## Effective electron mass, formation energy and band gap across a set of crystals that contain oxygen

Using PBEsol in Quantum ESPRESSO 7.5, effective electron mass, formation energy and band gap were calculated for 8 crystals that contain oxygen, and the table gives the results. The column of mean atomic mass follows from the formula alone.

\begin{tabular}{lrrrr}
\hline
crystal & electron mass (mₑ) & formation energy (eV/atom) & band gap (eV) & mean atomic mass (u) \\
\hline
NaGeNO (Pca2\_1) & 0.3 & -1.118 & 3.0 & 31.41 \\
Mg4OF6 (P4\_2/nmc) & 0.5 & -3.329 & 5.3 & 20.66 \\
SnSiO4 (R-3m) & 0.5 & -1.993 & 2.8 & 35.13 \\
BaSrAg4O4 (I-4m2) & 0.6 & -1.157 & 1.6 & 72.04 \\
Y2ZrO5 (Pnma) & 0.6 & -3.581 & 3.9 & 43.63 \\
CaHf2PbO6 (Pmm2) & 0.7 & -3.000 & 3.3 & 70.03 \\
BaCaHf2O6 (Imm2) & 0.8 & -3.447 & 4.2 & 63.04 \\
Ta2CdO6 (C2/m) & 0.9 & -2.513 & 3.7 & 63.37 \\
\hline
\end{tabular}

As a rule, a higher formation energy goes with a smaller band gap in this table. Mg4OF6 runs against this: its formation energy is higher than that of Y2ZrO5 (−3.329 eV/atom against −3.581 eV/atom), yet its band gap, 5.3 eV, is larger than the 3.9 eV of Y2ZrO5. NaGeNO shows the highest formation energy here (−1.118 eV/atom), Y2ZrO5 the lowest (−3.581 eV/atom).